Results for point defects in crystals that contain gallium: gap between filled and empty levels and maximum atomic spin moment

Below are the gap between filled and empty levels and maximum atomic spin moment of 12 point defects in crystals that contain gallium. They were calculated with VASP, using PBE0. These calculations started from structures that had already been relaxed with PBEsol.

```json
[
  {"crystal": "GaInAsP", "crystal structure": "Pmm2", "defect": "Ga-on-As antisite (next to 4 Ga), cell of 24 atoms", "gap between filled and empty levels (eV)": 0.00, "max. spin moment of an atom (μB)": 0.00},
  {"crystal": "GaP", "crystal structure": "wurtzite", "defect": "Pb-doped, cell of 36 atoms", "gap between filled and empty levels (eV)": 0.98, "max. spin moment of an atom (μB)": 0.10},
  {"crystal": "Al4GaP5", "crystal structure": "Cm", "defect": "P vacancy (site 2 of 5), cell of 29 atoms", "gap between filled and empty levels (eV)": 1.15, "max. spin moment of an atom (μB)": 0.17},
  {"crystal": "InGaZnO4", "crystal structure": "R3m", "defect": "Hg-doped, cell of 28 atoms", "gap between filled and empty levels (eV)": 1.72, "max. spin moment of an atom (μB)": 0.28},
  {"crystal": "AlGa2As3", "crystal structure": "P3m1", "defect": "As interstitial, cell of 25 atoms", "gap between filled and empty levels (eV)": 1.28, "max. spin moment of an atom (μB)": 0.32},
  {"crystal": "Al5GaN6", "crystal structure": "P31m", "defect": "16.7% C", "gap between filled and empty levels (eV)": 0.00, "max. spin moment of an atom (μB)": 0.32},
  {"crystal": "Zn2Al3GaO8", "crystal structure": "Cm", "defect": "Zn vacancy (site 1 of 2), cell of 27 atoms", "gap between filled and empty levels (eV)": 1.32, "max. spin moment of an atom (μB)": 0.55},
  {"crystal": "GaInN2", "crystal structure": "P3m1", "defect": "Ga vacancy (site 2 of 2), +2.4% biaxial strain in the (0001) plane, cell of 31 atoms", "gap between filled and empty levels (eV)": 1.79, "max. spin moment of an atom (μB)": 0.58},
  {"crystal": "ScGaIn2N4", "crystal structure": "P3m1", "defect": "In vacancy (site 1 of 2), cell of 31 atoms", "gap between filled and empty levels (eV)": 0.98, "max. spin moment of an atom (μB)": 0.58},
  {"crystal": "SrLi3GaTe4", "crystal structure": "P-43m", "defect": "Ti-doped, cell of 36 atoms", "gap between filled and empty levels (eV)": 2.04, "max. spin moment of an atom (μB)": 0.93},
  {"crystal": "GaCuO2", "crystal structure": "P6_3/mmc", "defect": "Cu-on-Ga antisite, cell of 32 atoms", "gap between filled and empty levels (eV)": 1.25, "max. spin moment of an atom (μB)": 0.94},
  {"crystal": "Ga3InN4", "crystal structure": "P3m1", "defect": "8.33% Mn", "gap between filled and empty levels (eV)": 0.00, "max. spin moment of an atom (μB)": 3.90}
]
```

Comparing gap between filled and empty levels with maximum atomic spin moment for these crystals gave no clear tendency in either direction.